# Formation energy, density and lattice parameter a of crystals of space group P-62m that contain silicon

The table below collects the formation energy, density and lattice parameter a for 8 crystals of space group P-62m that contain silicon, computed with PET-OMat-S in UPET. Unlike the other columns, the mean atomic mass follows from the formula alone.

| crystal | formation energy (eV/atom) | density (g/cm³) | mean atomic mass (u) | a (Å) |
|---|---|---|---|---|
| GaAu6Si2 | 0.0656 | 13.985 | 145 | 7.7475 |
| PdPtSi | -0.7170 | 12.364 | 110 | 6.4173 |
| NbReSi | -0.5025 | 11.259 | 102 | 6.8529 |
| ZrWSi | -0.5558 | 9.923 | 101 | 7.0433 |
| Ti3Pd3Si2Ge | -0.7535 | 7.106 | 66 | 6.4524 |
| NbCrSi | -0.4997 | 6.749 | 58 | 6.6383 |
| Ti3Co3Si2Ge | -0.7120 | 6.242 | 50 | 6.0725 |
| TiCoSi | -0.7837 | 5.756 | 45 | 6.0663 |

Most of the time, the crystal with the higher formation energy is also the one with the larger lattice parameter a. Take NbCrSi and ZrWSi, though. The formation energy of NbCrSi is higher, -0.4997 eV/atom to -0.5558 eV/atom, but its lattice parameter a, at 6.6383 Å, is smaller than the 7.0433 Å of ZrWSi. If we take just the 3 crystals that contain titanium, their formation energy averages -0.7497 eV/atom, against -0.4419 eV/atom for the other crystals. Of all the crystals here, GaAu6Si2 gives the highest formation energy, 0.0656 eV/atom, and TiCoSi the lowest formation energy, -0.7837 eV/atom.